**Band gaps computed for a set of crystals of space group R3m that contain bromine**

The band gaps of 9 crystals of space group R3m that contain bromine were computed at the HSE06@PBE level with GPAW. The table below collects the results. All structures used here had been relaxed beforehand with r2SCAN. The column for mean atomic mass was derived from the chemical formula, not calculated.

```
crystal      mean atomic mass (u)  band gap (eV)
CsBrO3                         52            5.5
CsRbBr2O6                      47            5.4
Rb2IBrO6                       47            4.6
Cs2SnBr3Cl3                    81            3.0
K2SeBr3Cl3                     56            2.8
KSe3Br                         71            2.0
CsAlBr2Cl2                     65            1.8
Cs2SnI3Br3                    112            1.4
Y2ZnP2Br2                      66            0.9
```

A higher mean atomic mass generally went together with a smaller band gap. One exception was Cs2SnBr3Cl3: its mean atomic mass was higher than that of CsAlBr2Cl2 (81 u against 65 u), yet its band gap was larger (3.0 eV against 1.8 eV). The mean band gap was 5.2 eV for the 3 crystals that contain oxygen, and 2.0 eV for the rest. The largest band gap was found for CsBrO3, at 5.5 eV. The smallest band gap belonged to Y2ZnP2Br2, at 0.9 eV.